## Calculated Fermi velocity, Young's modulus and density of states near the Fermi level of crystals of three elements

Values of Fermi velocity, Young's modulus and density of states near the Fermi level are given for 9 crystals of three elements. They were obtained from PBEsol calculations run in GPAW.

```
crystal            mean Fermi velocity (×10⁵ m/s)  Young's modulus (GPa)  DOS within 0.2 eV of the Fermi level (states/eV per atom)
CuPtSb2 (P-3m1)                               7.7                     91                                                       0.35
Mg2CdAg (Heusler)                            12.6                     62                                                       0.28
TiTaN2 (P-3m1)                                3.5                    527                                                       0.55
LuTlCu2 (Heusler)                             8.0                    104                                                       0.30
LuIn2Ge (P4/mmm)                              7.6                     82                                                       0.37
Li2TiAl (Heusler)                             3.3                    114                                                       0.58
TiCrH (Amm2)                                  3.5                    196                                                       0.77
BeCuS2 (P-4m2)                                3.1                     94                                                       0.54
Li2GaAu (F-43m)                              10.4                     82                                                       0.29
```

TiTaN2 has the highest Young's modulus in the table, 527 GPa. The lowest is that of Mg2CdAg, 62 GPa. Crystals with a higher Young's modulus tend to have a higher density of states near the Fermi level.

An exception is LuTlCu2: its Young's modulus is higher than that of LuIn2Ge (104 GPa against 82 GPa), yet its density of states near the Fermi level is lower (0.30 states/eV per atom against 0.37 states/eV per atom). Within the table, the 3 crystals that contain titanium show a mean Young's modulus of 279 GPa, compared with 86 GPa for those that do not.